### Calculated surface energy and mean nearest-neighbour distance of films that contain copper

Using UPET with PET-OMAD-S, we computed surface energy and mean nearest-neighbour distance for 10 films that contain copper. The values follow.

| crystal | crystal structure | film | surface energy (J/m²) | mean nearest-neighbour distance (Å) |
|---|---|---|---|---|
| LiInCuAu(110) | F-43m | 4.4 Å | 0.821 | 2.646 |
| TiCu(100) | P4/nmm | 4.6 Å | 2.319 | 2.561 |
| CuRu(10-10) | R-3m | 6.0 Å | 2.363 | 2.505 |
| SrMgCuSb2(11-20) | P3m1 | 4.4 Å | 0.512 | 2.702 |
| CuPtSn2(10-10) | P-3m1 | 14.2 Å | 0.943 | 2.625 |
| Cu2AgSn2(100) | C2/m | 7.7 Å | 0.736 | 2.698 |
| LaCuSb2(100) | P4/nmm | 6.6 Å | 0.765 | 2.829 |
| CuAgAs2S2(100) | Pmn2_1 | 5.8 Å | 0.320 | 2.253 |
| Al2CuIr(110) | P4/mmm | 4.2 Å | 1.597 | 2.552 |
| CuSe2(010) | Pnnm | 15.3 Å | 0.229 | 2.409 |

The mean nearest-neighbour distance spans from 2.253 Å for CuAgAs2S2(100) to 2.829 Å for LaCuSb2(100). Across these crystals, the mean nearest-neighbour distance says little about the surface energy.